The table lists the longitudinal speed of sound, minimum optical phonon frequency and density of 12 crystals that contain aluminium. All values were calculated with MACE-MPA-0 in MACE.

<table>
<tr><th>crystal</th><th>structure</th><th>longitudinal speed of sound (km/s)</th><th>min. optical phonon at Γ (cm⁻¹)</th><th>density (g/cm³)</th></tr>
<tr><td>Y3Sc2AlN6</td><td>C2/m</td><td>8.1</td><td>-310.99</td><td>5.06</td></tr>
<tr><td>AlInAu6</td><td>P4/mmm</td><td>2.8</td><td>34.15</td><td>15.20</td></tr>
<tr><td>La2Al4Ag3Pd3</td><td>Amm2</td><td>4.3</td><td>53.33</td><td>7.24</td></tr>
<tr><td>Al2InSb2As</td><td>Cm</td><td>4.2</td><td>54.39</td><td>4.60</td></tr>
<tr><td>Ta12AlAgPt2</td><td>P2/m</td><td>4.4</td><td>55.40</td><td>16.21</td></tr>
<tr><td>Al3SbAs2</td><td>Imm2</td><td>5.3</td><td>79.00</td><td>3.87</td></tr>
<tr><td>LiAlS2</td><td>P3m1</td><td>5.8</td><td>86.09</td><td>2.03</td></tr>
<tr><td>Sc2AlInS6</td><td>R3</td><td>6.0</td><td>86.50</td><td>3.42</td></tr>
<tr><td>Al2CoNi</td><td>Imm2</td><td>7.0</td><td>120.39</td><td>6.03</td></tr>
<tr><td>Al3BiO6</td><td>R3</td><td>6.7</td><td>123.60</td><td>6.21</td></tr>
<tr><td>Al3PN2</td><td>Cmc2_1</td><td>8.8</td><td>155.92</td><td>2.90</td></tr>
<tr><td>Al5GaN6</td><td>P31m</td><td>9.4</td><td>191.08</td><td>3.68</td></tr>
</table>

Al5GaN6 has the highest minimum optical phonon frequency of the table, 191.08 cm⁻¹. Y3Sc2AlN6 has the lowest, -310.99 cm⁻¹. The minimum optical phonon frequency and the longitudinal speed of sound tend to rise together. This holds for most, though not necessarily all, entries. Compare Al3SbAs2 with Y3Sc2AlN6. Al3SbAs2 has the higher minimum optical phonon frequency of the two, 79.00 cm⁻¹ against -310.99 cm⁻¹. Its longitudinal speed of sound is still lower, 5.3 km/s against 8.1 km/s. This pair is an exception. Negative entries in the phonon table stand for imaginary frequencies. An imaginary frequency means that the structure is not stable in this form.